**Table of change in volume per atom, substitution energy and distance to the site's neighbours for point defects in crystals that contain nitrogen**

This table covers 6 point defects in crystals that contain nitrogen. For each it gives change in volume per atom, substitution energy and distance to the site's neighbours, as calculated with PBE+D3 using CP2K 2026.2.

| crystal | crystal structure | defect | change in volume (%) | substitution energy (eV) | mean distance to neighbours (Å) |
|---|---|---|---|---|---|
| MgGePb2N4 | I-4 | Ag-doped, cell of 32 atoms | 1.147 | 3.2 | 2.2648 |
| In4PN3 | P-43m | Ge-doped, cell of 32 atoms | 1.103 | 2.2 | 2.5084 |
| KN3 | I4/mcm | C-doped, +1.5% biaxial strain in the (001) plane, cell of 32 atoms | 1.779 | 1.9 | 2.6448 |
| Ge2SnN4 | Imma | C-doped, cell of 28 atoms | 0.894 | 2.9 | 2.0930 |
| Ge3N4 | I-43d | S-doped, cell of 28 atoms | 5.632 | 2.3 | 2.2638 |
| Al2PN | R-3m | Si-doped, cell of 28 atoms | 7.398 | 2.3 | 2.4628 |

The substitution energy is highest for Ag-doped MgGePb2N4 (3.2 eV) and lowest for C-doped KN3 (1.9 eV). In general, the larger the distance to the site's neighbours, the lower the substitution energy. Not every pair fits. For Ag-doped MgGePb2N4 the distance to the site's neighbours is 2.2648 Å, for C-doped Ge2SnN4 it is 2.0930 Å, so Ag-doped MgGePb2N4 has the larger distance to the site's neighbours. Its substitution energy, 3.2 eV, is still higher than that of C-doped Ge2SnN4, 2.9 eV. Of these crystals, 3 contain germanium. Their mean substitution energy is 2.8 eV, against 2.1 eV for the others. Ag-doped MgGePb2N4 and S-doped Ge3N4 have nearly the same distance to the site's neighbours, 2.2648 Å and 2.2638 Å. Their substitution energy differs clearly, 3.2 eV against 2.3 eV. Each defect is neutral. Its energy assumes atoms are exchanged with the pure elements.